# The energy of the first bright exciton, median optical transition energy, reflectance at 589 nm and onset of strong absorption of crystals of three elements

Here are 8 crystals of three elements with their energy of the first bright exciton, median optical transition energy, reflectance at 589 nm and onset of strong absorption. None of these numbers were measured. They come from HSE06+BSE calculations run in VASP 6.6.1. The structures themselves were not relaxed here. That was done before, with HSE06.

```
crystal   structure  first bright exciton (eV)  median optical transition energy (eV)  reflectance at 589 nm (%)  onset of absorption above 10 per μm (eV)
Sc2Ge2O7       C2/m                        5.5                                    8.2                       11.2                                      5.52
Ca4H3F5       P-43m                        4.7                                    8.1                        7.0                                      4.52
LiNbO3         P4mm                        3.6                                    7.3                       14.0                                      3.47
NaNbO3         P4mm                        3.5                                    6.1                       16.3                                      3.36
AlCuO2     P6_3/mmc                        3.6                                    4.9                       17.8                                      3.36
CaHF          P-43m                        3.5                                    7.5                        8.6                                      3.32
BaTiO3         P4mm                        3.4                                    7.0                       18.0                                      3.29
CaHF         P4_222                        3.4                                    7.2                        8.9                                      3.26
```

At the top for onset of strong absorption stands Sc2Ge2O7, with 5.52 eV. At the bottom stands CaHF (P4_222), with 3.26 eV. Sort the crystals by energy of the first bright exciton, and the onset of strong absorption mostly climbs along with it.